Calculated with MACE-MPA-0 in MACE, the elastic constant C11, bulk modulus and density of 9 crystals that contain iridium are summarized in the following table.

| crystal | C11 (GPa) | bulk modulus (GPa) | density (g/cm³) |
|---|---|---|---|
| Sr2TiIrS6 (I4/m) | 122.8 | 79.56 | 4.795 |
| Mn3Al3IrSn (P-6m2) | 180.7 | 102.12 | 7.968 |
| Al2CuIr (P4/mmm) | 223.7 | 178.90 | 9.608 |
| MnIrGe2 (P6/mmm) | 253.0 | 135.70 | 10.013 |
| Co8Ag3Ir3 (P3m1) | 356.8 | 183.99 | 12.143 |
| ThInIr (P-62m) | 165.4 | 123.38 | 13.049 |
| CeYIr6B4 (P6/mmm) | 435.1 | 247.25 | 14.516 |
| Ir2Sb (antifluorite) | 238.6 | 180.85 | 15.281 |
| HfIr (P4/mmm) | 183.6 | 176.48 | 17.652 |

Across the table, elastic constant C11 and bulk modulus broadly rise together. Exceptions do occur. MnIrGe2 has a higher elastic constant C11 than Al2CuIr (253.0 GPa against 223.7 GPa), yet its bulk modulus is lower (135.70 GPa against 178.90 GPa). CeYIr6B4 shows the highest bulk modulus in the set, 247.25 GPa, and Sr2TiIrS6 the lowest, 79.56 GPa.